## Crystals with the wurtzite structure, birefringence, static permittivity, Young's modulus and lattice parameter c

I calculated the birefringence, static permittivity, Young's modulus and lattice parameter c of 11 crystals with the wurtzite structure with PBE in VASP 6.6.1, and the table below lists the results.

```
crystal  birefringence, extraordinary less ordinary index  static relative permittivity  Young's modulus (GPa)   c (Å)
AlN                                                0.0514                           8.7                    301  5.0166
AlP                                                0.0609                          10.5                    115  6.3794
MgS                                                0.0249                           6.8                     53  6.4864
LiCl                                               0.0096                           4.8                     24  6.2886
BeO                                                0.0184                           7.3                    370  4.4072
MgO                                                0.0289                           6.1                    126  5.1121
BAs                                                0.1024                           9.8                    288  5.6085
MgSe                                               0.0255                           7.3                     43  6.8622
BP                                                 0.0856                           9.2                    366  5.3029
MgTe                                               0.0256                           8.0                     32  7.4988
BeSe                                               0.0312                           7.7                    128  6.0231
```

Where the lattice parameter c is larger, the Young's modulus tends to be lower, with some exceptions. An exception I find is MgS, whose lattice parameter c (6.4864 Å) is larger than that of LiCl (6.2886 Å) while its Young's modulus (53 GPa) is higher than that of LiCl (24 GPa). I see the same kind of exception for BAs and MgO. With 5.6085 Å, BAs has a larger lattice parameter c than MgO with 5.1121 Å, but its Young's modulus of 288 GPa is higher than the 126 GPa of MgO.